**Computed electron affinity, mean nearest-neighbour distance, surface energy and minimum direct gap of films with (101) faces that contain tellurium**

The table below lists 6 films with (101) faces that contain tellurium with their electron affinity, mean nearest-neighbour distance, surface energy and minimum direct gap, all calculated with PBEsol in GPAW.

| crystal | crystal structure | film | electron affinity (eV) | mean nearest-neighbour distance (Å) | surface energy (J/m²) | minimum direct gap (eV) |
|---|---|---|---|---|---|---|
| InTe(101) | I4/mcm | 8.1 Å | 4.07 | 2.86 | 0.43 | 0.52 |
| GaTlTe2(101) | I4/mcm | 10.5 Å | 4.20 | 2.76 | 0.38 | 0.87 |
| InTlTe2(101) | I4/mcm | 10.8 Å | 4.14 | 2.89 | 0.41 | 0.90 |
| NaGaTe2(101) | I4/mcm | 10.4 Å | 4.02 | 2.74 | 0.40 | 1.09 |
| Bi2TeO2(101) | I4/mmm | 3.8 Å | 3.69 | 2.30 | 0.43 | 1.43 |
| KInTe2(101) | I4/mcm | 8.3 Å | 3.43 | 2.93 | 0.37 | 1.43 |

As a rule of thumb for this table, the larger the minimum direct gap, the smaller the electron affinity, although the trend is not strict. One exception is GaTlTe2(101) compared with InTe(101): GaTlTe2(101) has the larger minimum direct gap of the two (0.87 eV against 0.52 eV), yet its electron affinity is larger (4.20 eV against 4.07 eV).